For 7 elemental crystals, the elastic constant C12, longitudinal speed of sound and volume per atom were calculated with AM05 using SIESTA, and the results are given below.

| crystal | C12 (GPa) | longitudinal speed of sound (km/s) | volume per atom (Å³) |
|---|---|---|---|
| C (diamond) | 141 | 17.862 | 5.655 |
| Pd (fcc) | 194 | 4.816 | 14.379 |
| W (bcc) | 224 | 5.337 | 15.721 |
| Al (fcc) | 71 | 7.316 | 15.818 |
| Ti (fcc) | 108 | 5.956 | 16.825 |
| Ta (bcc) | 169 | 4.277 | 17.659 |
| Te (P3_221) | 11 | 3.019 | 33.341 |

- Most crystals with a larger volume per atom show a lower longitudinal speed of sound, although the pattern is not strict.
- Compare Al and Pd: the volume per atom is 15.818 Å³ for Al and 14.379 Å³ for Pd, yet the longitudinal speed of sound of Al, 7.316 km/s, is higher than that of Pd, 4.816 km/s.
- The longitudinal speed of sound ranges from 3.019 km/s for Te to 17.862 km/s for C.